### Calculated densities of states near the Fermi level of crystals that contain titanium

We look at 6 crystals that contain titanium. The table gives their densities of states near the Fermi level. The values were calculated in the unnamed plane-wave code with HISS. The crystal structures were relaxed beforehand with r2SCAN. The mean atomic mass does not come from the calculations. It is found from the formula alone.

```
crystal    structure  mean atomic mass (u)  DOS within 0.2 eV of the Fermi level (states/eV per atom)
Ti3MoGe2       P-3m1                    64                                                      0.497
Hf2Ti2C3N       R-3m                    63                                                      0.157
Ti3Cu2Mo       P-3m1                    61                                                      0.885
Ti3MoSi2       P-3m1                    49                                                      0.448
Ba2ScTiO6      Fm-3m                    46                                                      0.526
Sc2TiN3        P-3m1                    30                                                      0.168
```

The density of states near the Fermi level ranges from 0.157 states/eV per atom for Hf2Ti2C3N to 0.885 states/eV per atom for Ti3Cu2Mo. Compare the density of states near the Fermi level with the mean atomic mass. No clear pattern appears. On average, the density of states near the Fermi level is 0.610 states/eV per atom for the crystals that contain molybdenum, of which there are 3. It is 0.284 states/eV per atom for the rest.